# Computed density of states near the Fermi level and outward shift of the neighbours of point defects in crystals that contain silicon

Using GPAW 26.7.0 with PBE, we computed the density of states near the Fermi level and outward shift of the neighbours of 12 point defects in crystals that contain silicon. The results are listed in the table.

| crystal | crystal structure | defect | DOS within 0.4 eV of the Fermi level (states/eV per atom) | mean outward shift of neighbours (Å) |
|---|---|---|---|---|
| SiGe2Pb3 | P3m1 | Pb vacancy (next to 4 Ge), cell of 23 atoms | 0.32 | -0.905 |
| Li2ZnSi3 | P3m1 | Li-on-Si antisite (next to 3 Li and 4 Si), cell of 24 atoms | 0.23 | -0.148 |
| Si4GeC3 | P-43m | Si-on-C antisite, cell of 64 atoms | 0.12 | 0.326 |
| Si3Ge2C | Imm2 | C-on-Ge antisite, cell of 30 atoms | 0.08 | -0.341 |
| Si3GeC2 | Pmm2 | Si-on-Ge antisite, cell of 24 atoms | 0.13 | -0.054 |
| Li2CdSiGe2 | R3m | Si vacancy, cell of 23 atoms | 0.24 | -0.523 |
| WSiC2 | P3m1 | C-on-W antisite (site 2 of 2), cell of 32 atoms | 0.31 | -0.428 |
| Si2Ge3Sn | P3m1 | Si vacancy (next to 1 Ge and 3 Si), cell of 23 atoms | 0.22 | -0.536 |
| W3MoSi8 | P2/m | W vacancy (site 1 of 2), cell of 23 atoms | 0.13 | -0.058 |
| Si2GeC | P3m1 | Si vacancy (4-fold site), cell of 35 atoms | 0.16 | 0.145 |
| Si6Ge5C | P3m1 | Ge-on-Si antisite (site 2 of 6), cell of 36 atoms | 0.08 | 0.043 |
| SrAl2Si2 | P-3m1 | Al-on-Si antisite, cell of 30 atoms | 0.21 | 0.033 |

When the crystals were compared, those with a larger outward shift of the neighbours mostly had a lower density of states near the Fermi level. The trend was broken by the Si vacancy in Si2GeC and the C-on-Ge antisite in Si3Ge2C: although the outward shift of the neighbours of the Si vacancy in Si2GeC (0.145 Å) was larger than that of the C-on-Ge antisite in Si3Ge2C (-0.341 Å), its density of states near the Fermi level (0.16 states/eV per atom) was higher than that of the C-on-Ge antisite in Si3Ge2C (0.08 states/eV per atom). Splitting the table into the 6 crystals that contain carbon and the rest gave a mean outward shift of the neighbours of -0.052 Å for the first group and -0.356 Å for the second. The Si-on-C antisite in Si4GeC3 came out with the largest outward shift of the neighbours, 0.326 Å, and the Pb vacancy in SiGe2Pb3 with the smallest outward shift of the neighbours, -0.905 Å.